### Results for crystals of three elements: elastic constant C12, elastic constant C44 and band gap

This table holds the calculated elastic constant C12, elastic constant C44 and band gap of 6 crystals of three elements. The calculations were done in Quantum ESPRESSO at the LDA level. With LDA, calculated band gaps tend to come out smaller than measured ones.

```
crystal,structure,C12 (GPa),C44 (GPa),band gap (eV)
LiSbTe2,R-3m,21.4,24.7,0.6
CaCN2,R-3m,44.9,3.2,3.4
CdPb2S3,P-3m1,56.1,38.0,0.5
AlCuGe,half-Heusler,94.8,15.8,0.0
AlRu2Mo,Heusler,228.9,121.8,0.0
ZrNbO4,P-4m2,234.2,43.2,0.0
```

On the whole, a larger band gap tends to come with a lower elastic constant C12. An exception: CaCN2 has a band gap of 3.4 eV and LiSbTe2 one of 0.6 eV, so the band gap of CaCN2 is larger. Even so, the elastic constant C12 of CaCN2 (44.9 GPa) is higher than that of LiSbTe2 (21.4 GPa).